### Elastic constant C12 and density across crystals that contain silver

So we have 12 crystals that contain silver. For each, the table shows the elastic constant C12 and density, calculated with PET-OMat-S. The code was UPET.

```
crystal	structure	C12 (GPa)	density (g/cm³)
Ag6Au7	R-3m	98.2	13.6
RbAgCl2	P-3m1	20.4	3.8
NbAl2Co8Ag	P3m1	124.8	8.1
ZrTiAg	P4/nmm	96.8	7.1
Sm2AgAuSb4	P-4m2	55.3	9.0
Ta2Ag	I4/mcm	165.0	14.3
Ag2Bi2SeS3	R-3m	48.5	7.2
Ni3Cu7Ag2	P-4m2	131.3	9.3
CuAgAuSn	P3m1	81.0	10.0
InAgSeS	R-3m	47.8	6.4
Al5CoAg2	P-3m1	67.6	5.4
Ag5Au4	I4/mmm	80.1	13.7
```

For the elastic constant C12, the two ends are Ta2Ag at 165.0 GPa and RbAgCl2 at 20.4 GPa. Now compare the elastic constant C12 with the density. A higher elastic constant C12 mostly comes with a higher density.

Here's an exception. The elastic constant C12 of NbAl2Co8Ag, 124.8 GPa, is higher than the 80.1 GPa of Ag5Au4. Even so, the density of NbAl2Co8Ag is lower: 8.1 g/cm³, where Ag5Au4 has 13.7 g/cm³. The elastic constant C12 of Ag6Au7 is 98.2 GPa. For ZrTiAg it's 96.8 GPa. Almost the same. But the density is 13.6 g/cm³ for one and 7.1 g/cm³ for the other. We cannot tell from these calculations whether each crystal can actually be made. Some exist only on paper.